### Computed maximum zone-centre phonon frequency without LO shift and mean nearest-neighbour distance of crystals of three elements

For 13 crystals of three elements, the maximum zone-centre phonon frequency without LO shift and mean nearest-neighbour distance were obtained from PET-MAD-S 1.6+D3(BJ) calculations carried out in UPET 0.3.1, and the results are compiled below. The mean atomic mass column is determined by the formula of each crystal, not by the calculations.

| crystal | mean atomic mass (u) | max. phonon at Γ, no LO shift (cm⁻¹) | mean nearest-neighbour distance (Å) |
|---|---|---|---|
| Na3LiS4 (P-3m1) | 25.52 | 440 | 2.476 |
| ScGaN2 (R-3m) | 35.67 | 682 | 2.155 |
| Sc3InN4 (Cmmm) | 38.21 | 628 | 2.239 |
| MgZn3Cl8 (Immm) | 42.00 | 338 | 2.412 |
| Sc2BiN3 (Immm) | 56.82 | 504 | 2.238 |
| Hf2SnO6 (P-3m1) | 63.52 | 598 | 2.177 |
| BaPbF4 (P4/nmm) | 70.09 | 426 | 2.379 |
| GaIn3Se4 (Pm) | 91.26 | 261 | 2.570 |
| HfSeS (P3m1) | 96.51 | 302 | 2.583 |
| Mo2Te3Se (P3m1) | 108.95 | 313 | 2.660 |
| In2TeSe (P3m1) | 109.05 | 219 | 2.741 |
| HgIF (P-4m2) | 115.50 | 356 | 2.516 |
| YSbI6 (R3) | 121.51 | 175 | 3.025 |

The maximum zone-centre phonon frequencies without LO shift range from 175 cm⁻¹ for YSbI6 to 682 cm⁻¹ for ScGaN2. Crystals with a higher maximum zone-centre phonon frequency without LO shift tend to show a smaller mean nearest-neighbour distance. This tendency is not followed by Mo2Te3Se and GaIn3Se4. Although the maximum zone-centre phonon frequency without LO shift of Mo2Te3Se is higher (313 cm⁻¹ against 261 cm⁻¹), its mean nearest-neighbour distance of 2.660 Å is larger than the 2.570 Å of GaIn3Se4. A mean maximum zone-centre phonon frequency without LO shift of 605 cm⁻¹ is found for the 3 crystals that contain nitrogen, and of 343 cm⁻¹ for the others.